Electron affinity, band gap and ionisation energy for single layers

Below are electron affinity, band gap and ionisation energy for 10 single layers. The values were computed with PBEsol, using the unnamed plane-wave code.

```
crystal    electron affinity (eV)  band gap (eV)  ionisation energy (eV)
NbRhS4                        5.6          0.213                    5.80
ZnGa2Se4                      4.3          0.456                    4.76
Ta2NiO5                       5.5          0.686                    6.15
Sc2Sb4Te9                     4.2          0.737                    4.96
Sc2TeSeS                      4.6          0.950                    5.59
MoTe2                         3.7          1.202                    4.93
WO2                           4.9          1.431                    6.32
InTe                          3.9          1.619                    5.47
AlBr3                         3.0          4.069                    7.03
BN                            1.2          4.643                    5.89
```

The table shows a tendency toward a smaller electron affinity in crystals with a larger band gap. Against the tendency: band gap 1.431 eV for WO2 and 0.737 eV for Sc2Sb4Te9, electron affinity 4.9 eV and 4.2 eV. The electron affinity of WO2 is thus larger despite its larger band gap. The largest band gap belongs to BN, at 4.643 eV. The smallest belongs to NbRhS4, at 0.213 eV.